We calculated the maximum gap near the Fermi level and defect formation energy of 17 point defects in crystals that contain bromine with PBEsol. The calculations were run in VASP, and the results are collected in the table below.

```
crystal        crystal structure                                                      defect  max. gap near the Fermi level (eV)  defect formation energy (eV)
CsBrF4                      Immm                                Cs vacancy, cell of 23 atoms                               3.414                           5.5
CsBr                   rock salt                                Br vacancy, cell of 31 atoms                               3.711                           4.1
Cs3Rb3IBr2Cl3               Cmm2                           Rb interstitial, cell of 37 atoms                               4.038                           3.0
MoTe4Br                        –           Te vacancy (site 1 of 4), sheet, cell of 35 atoms                               0.684                           1.9
Sr2H2BrCl                   P4mm                                 H vacancy, cell of 23 atoms                               2.733                           1.4
CsKAg4IBrCl4                  Pm                            H interstitial, cell of 25 atoms                               1.127                           1.0
NaAgBrCl                     R3m                         Br-on-Ag antisite, cell of 28 atoms                               1.397                           0.9
Li5BrCl4                  I4/mmm           Br-on-Cl antisite (site 2 of 2), cell of 50 atoms                               5.732                           0.5
Na6BrCl5                    C2/m           Br-on-Cl antisite (site 1 of 3), cell of 36 atoms                               4.461                           0.4
InBiBr6                        –                  Bi-on-In antisite, sheet, cell of 32 atoms                               2.981                           0.3
Tl3IBr2                    P-6m2                            O interstitial, cell of 25 atoms                               1.717                           0.3
Li3Ag3BrCl5                 P3m1                  Ag vacancy (site 2 of 3), cell of 35 atoms                               1.585                           0.3
Bi2BrClO2                      –                  Br-on-Cl antisite, sheet, cell of 24 atoms                               2.645                           0.2
K2BrCl                    P4/mmm                         Cl-on-Br antisite, cell of 32 atoms                               4.351                          -0.3
Cs3Rb2I3Br2               I4/mmm  Br-on-I antisite (next to 2 Cs and 4 Rb), cell of 30 atoms                               3.658                          -0.4
La2I3Br3                     P-6                          Br-on-I antisite, cell of 24 atoms                               2.639                          -0.5
MgSn2Br6                   P-31m                         Mg-on-Sn antisite, cell of 27 atoms                               1.829                          -2.1
```

In this table the maximum gap near the Fermi level and the defect formation energy show no clear relation to each other. Of the crystals listed, 3 contain silver. Their mean maximum gap near the Fermi level is 1.370 eV, while that of the others is 3.185 eV. The maximum gap near the Fermi level ranges from 0.684 eV for the Te vacancy in MoTe4Br to 5.732 eV for the Br-on-Cl antisite in Li5BrCl4. The Br vacancy in CsBr and the Br-on-I antisite in Cs3Rb2I3Br2 have nearly the same maximum gap near the Fermi level (3.711 eV and 3.658 eV), but clearly different defect formation energies: 4.1 eV and -0.4 eV.

All defects considered here carry no charge. Their energies refer to atoms exchanged with the pure elements.